## Table of distance to the site's neighbours and change in volume per atom: point defects in crystals that contain oxygen

This table holds the distance to the site's neighbours and change in volume per atom of 15 point defects in crystals that contain oxygen. All values were computed in MACE at the MACE-MPA-0+D3(BJ) level.

| crystal | crystal structure | defect | mean distance to neighbours (Å) | change in volume (%) |
|---|---|---|---|---|
| Ga2InCuO4 | P-6m2 | P-doped, cell of 32 atoms | 2.175 | 3.4 |
| TaNbV2O10 | Pm | 5% N | 1.604 | 0.6 |
| Bi2SeO2 | I4/mmm | Sb-doped, cell of 25 atoms | 3.564 | 1.3 |
| KAlSiO4 | P6_3 | 12.5% N | 1.723 | 1.4 |
| TiSnO4 | I-4m2 | Ga-doped, cell of 30 atoms | 2.054 | -1.1 |
| MgZn3O4 | Pm | 6.25% N | 1.942 | 0.0 |
| Bi2S2O | P4/nmm | 12.5% P | 2.512 | -0.2 |
| NaNO3 | R-3c | 25% Ge | 1.708 | 4.9 |
| ZnAlInO4 | Imma | Ni-doped, cell of 28 atoms | 2.036 | -2.5 |
| MgZn2O3 | R3 | In-doped, cell of 24 atoms | 2.096 | 3.1 |
| Ca3GeO | Pm-3m | Sb-doped, cell of 40 atoms | 3.428 | 0.3 |
| LiNbO2 | P6_3/mmc | Zr-doped, +1% biaxial strain in the (0001) plane, cell of 32 atoms | 2.200 | 0.2 |
| YGaO3 | Pnma | Zn-doped, cell of 40 atoms | 2.081 | 0.7 |
| Mg2GeO4 | spinel | In-doped, cell of 56 atoms | 2.054 | 1.7 |
| AlCuO2 | P6_3/mmc | Se-doped, cell of 32 atoms | 2.422 | 4.0 |

Knowing the distance to the site's neighbours of a crystal in this set says little about its change in volume per atom. Of the crystals in the table, Sb-doped Bi2SeO2 has the largest distance to the site's neighbours, 3.564 Å, and TaNbV2O10 with 5% N the smallest, 1.604 Å. Compare P-doped Ga2InCuO4 and Zr-doped LiNbO2. Their distances to the site's neighbours nearly match (2.175 Å against 2.200 Å), while their changes in volume per atom are clearly apart (3.4 % against 0.2 %).